Crystals of space group R-3m that contain chlorine: mean nearest-neighbour distance, band gap and density

For this table I ran GPAW 26.7.0 with LDA on 14 crystals of space group R-3m that contain chlorine and took their mean nearest-neighbour distance, band gap and density from the output. The mean atomic mass I list is simply worked out from the formula of each crystal.

| crystal | mean atomic mass (u) | mean nearest-neighbour distance (Å) | band gap (eV) | density (g/cm³) |
|---|---|---|---|---|
| Li4NCl | 13 | 2.05 | 1.623 | 1.791 |
| ZrCl | 63 | 2.58 | 0.000 | 4.984 |
| Cu2ICl | 72 | 2.59 | 0.000 | 6.590 |
| Li2ICl | 44 | 2.67 | 3.156 | 3.634 |
| Sr2NCl | 56 | 2.69 | 1.659 | 4.321 |
| KTlTeCl6 | 65 | 2.71 | 2.121 | 4.210 |
| CsICl2 | 83 | 2.77 | 1.945 | 4.397 |
| Ag2ICl | 95 | 2.78 | 0.227 | 6.990 |
| Au2ICl | 139 | 2.79 | 0.000 | 10.379 |
| Cs2Cd2Br3Cl3 | 84 | 2.83 | 0.903 | 4.800 |
| Ca2AsCl | 48 | 2.86 | 0.988 | 3.238 |
| Na2ICl | 52 | 2.88 | 2.975 | 3.403 |
| Sr2PCl | 60 | 2.98 | 1.113 | 3.630 |
| Ba2PCl | 85 | 3.16 | 0.827 | 4.320 |

I don't see a consistent direction for the band gap down the group: Cu2ICl 0.000 eV, Ag2ICl 0.227 eV, Au2ICl 0.000 eV. Where the band gap is larger, the density is mostly lower. Li2ICl and Li4NCl don't fit the trend. Although Li2ICl has the larger band gap (3.156 eV versus 1.623 eV), its density is higher: 3.634 g/cm³ against 1.791 g/cm³. I see this again for KTlTeCl6 against Ca2AsCl. The values of 2.121 eV and 0.988 eV make KTlTeCl6 the one with the larger band gap, whereas its density, at 4.210 g/cm³, is higher than the value for Ca2AsCl, 3.238 g/cm³.